### Calculated elastic constant C12, elastic constant C11 and shear modulus for crystals of space group P4/mmm that contain indium

The table lists elastic constant C12, elastic constant C11 and shear modulus for 6 crystals of space group P4/mmm that contain indium, calculated with PW91 in SIESTA.

| crystal | C12 (GPa) | C11 (GPa) | shear modulus (GPa) |
|---|---|---|---|
| LuIn2Ge | 46 | 93.59 | 22.79 |
| ScInN2 | 65 | 349.65 | 112.89 |
| LuIn2Si | 49 | 99.92 | 24.98 |
| LuGaIn2 | 36 | 93.78 | 24.76 |
| InH2F | 11 | 112.05 | 26.17 |
| LuAlIn2 | 38 | 102.68 | 30.21 |

The shear modulus ranges from 22.79 GPa for LuIn2Ge to 112.89 GPa for ScInN2. A higher shear modulus tends to go with a higher elastic constant C11 in this set. The trend breaks for LuAlIn2 and InH2F. Although the shear modulus of LuAlIn2 is higher, at 30.21 GPa against 26.17 GPa, its elastic constant C11 of 102.68 GPa is lower than the 112.05 GPa of InH2F.